The table below lists the volume per atom and elastic constant C44 of 13 crystals of space group P4/mmm that contain oxygen, calculated with PBE in VASP.

```
crystal	volume per atom (Å³)	C44 (GPa)
HfAl2SnO6	10.27	127.22
HfAl2GeO6	9.94	111.73
Ba2TiTaO6	13.68	99.57
LaGa2BiO6	11.95	95.19
Ba2ScTaO6	14.43	84.95
Ba2Sn3PbO9	14.41	83.06
KNaTa2O6	12.84	82.66
Ca2ZrHfO6	13.98	66.32
SrZr2SnO6	14.54	61.25
ZrGe2SnO6	13.71	51.45
NaInO	17.52	33.57
TiPbTeO2	18.98	12.20
Ba2InAgO4	19.17	2.14
```

Sorting the table by elastic constant C44 shows the volume per atom generally decreasing, with some exceptions. The tendency does not hold for Ba2ScTaO6 and ZrGe2SnO6. The elastic constant C44 is 84.95 GPa for Ba2ScTaO6 and 51.45 GPa for ZrGe2SnO6, while the volume per atom is 14.43 Å³ and 13.71 Å³ respectively, so the volume per atom of Ba2ScTaO6 is larger. Averaged over the 3 crystals that contain hafnium, the elastic constant C44 is 101.76 GPa. The remaining crystals average 60.60 GPa. Of the crystals listed, HfAl2SnO6 has the highest elastic constant C44 (127.22 GPa) and Ba2InAgO4 the lowest (2.14 GPa).